Computed values for crystals of four elements: effective electron mass and band gap

The effective electron mass and band gap of 16 crystals of four elements are shown below. They were computed with Quantum ESPRESSO at the PBEsol level.

| crystal | electron mass (mₑ) | band gap (eV) |
|---|---|---|
| CaMgC2N4 (C2/m) | 0.668 | 3.515 |
| Rb2Al2Sb2O7 (P-3m1) | 0.718 | 3.502 |
| Ga3As2PO12 (C2) | 0.493 | 3.369 |
| ZnCdSe2O6 (P2_1/c) | 0.649 | 3.315 |
| CsCdP3O6 (R3) | 0.877 | 3.157 |
| ZnCdC2O6 (R32) | 0.710 | 3.147 |
| Y2AlGaO6 (P-6m2) | 0.440 | 2.964 |
| NaGeNO (Pca2_1) | 0.335 | 2.954 |
| K2BaGeO4 (I-4) | 0.437 | 2.842 |
| Y2AlIn2N5 (R-3m) | 0.379 | 1.369 |
| AlGa4AsP4 (R3m) | 0.368 | 1.214 |
| Na2YSe2F (Cmmm) | 0.354 | 1.168 |
| ScGaCu2O4 (P-6m2) | 0.591 | 0.953 |
| Cs2Ge2Br3Cl3 (Cm) | 0.138 | 0.747 |
| Sc2AlInN4 (I4/mmm) | 0.288 | 0.679 |
| Al4Sb2AsP (P-42m) | 0.164 | 0.590 |

Among these crystals, the effective electron mass is largest for CsCdP3O6 and smallest for Cs2Ge2Br3Cl3. The values are 0.877 mₑ and 0.138 mₑ. The table shows a tendency. The larger the band gap, the larger the effective electron mass, in most cases.

NaGeNO and ScGaCu2O4 are an exception. NaGeNO has the larger band gap (2.954 eV against 0.953 eV). Yet its effective electron mass is smaller, at 0.335 mₑ against 0.591 mₑ. The 3 crystals that contain cadmium have a mean effective electron mass of 0.745 mₑ. The others have a mean of 0.413 mₑ.

Some of these crystals exist only on paper. Calculations of this kind do not show which of them can be made.